Calculated density, formation energy and lattice parameter c of crystals of space group C222 that contain sulfur

The density, formation energy and lattice parameter c were calculated for 8 crystals of space group C222 that contain sulfur. The method is PET-MAD-S 1.6. The program is UPET. Note on the mean atomic mass: it is taken from the formula. It was not calculated.

```
crystal       density (g/cm³)  formation energy (eV/atom)  c (Å)  mean atomic mass (u)
Ge2BiSb3S8                4.9                      -0.176  7.803                    70
Ti8SeC2S                  4.5                      -0.587  6.448                    43
Zn3Te2S                   5.3                      -0.690  5.876                    81
Sc2GeSnSb2S8              4.1                      -0.861  7.664                    56
RbKMg4As2S2               2.4                      -1.001  6.471                    44
Zr2HfGeS8                 4.1                      -1.264  7.093                    58
Zr2HfNbS8                 4.3                      -1.535  7.091                    59
Zr2HfTiS8                 4.0                      -1.619  7.047                    55
```

Knowing the mean atomic mass does not help to predict the lattice parameter c in this set. The lattice parameter c ranges from 5.876 Å for Zn3Te2S to 7.803 Å for Ge2BiSb3S8. The 3 crystals that contain germanium have a mean lattice parameter c of 7.520 Å. The others have a mean of 6.587 Å.